Computed ionisation energy, electron affinity and minimum direct gap of films with (100) faces

Using the unnamed code and HSEsol, we determined the ionisation energy, electron affinity and minimum direct gap of 7 films with (100) faces. The table summarizes these results. The crystal structures had been relaxed with HSE06 before these calculations.

```
crystal	crystal structure	film	ionisation energy (eV)	electron affinity (eV)	minimum direct gap (eV)
Zn4CdTe4Se(100)	Imm2	4.3 Å	6.055	2.97	3.1
ScHfTaO6(100)	P4_2nm	4.8 Å	8.880	3.32	5.6
MgSn2Pb2Se5(100)	Imm2	8.3 Å	4.807	3.33	1.5
Mg2InCuS4(100)	I-42m	8.4 Å	5.833	3.54	2.4
Zn4CdTeSe4(100)	Imm2	8.2 Å	6.017	3.65	2.4
MgZn2Hg2Te5(100)	I-4m2	6.7 Å	5.459	3.81	1.7
Zn2GeSnAs4(100)	I-4	14.4 Å	5.400	4.55	1.0
```

Of the crystals listed, Zn2GeSnAs4(100) had the largest electron affinity (4.55 eV) and Zn4CdTe4Se(100) the smallest (2.97 eV). The data showed a general tendency for the minimum direct gap to be smaller where the electron affinity was larger. Against this tendency, the electron affinity of Zn4CdTeSe4(100) (3.65 eV) exceeded that of MgSn2Pb2Se5(100) (3.33 eV), while the minimum direct gap of Zn4CdTeSe4(100), at 2.4 eV, was larger than that of MgSn2Pb2Se5(100), at 1.5 eV.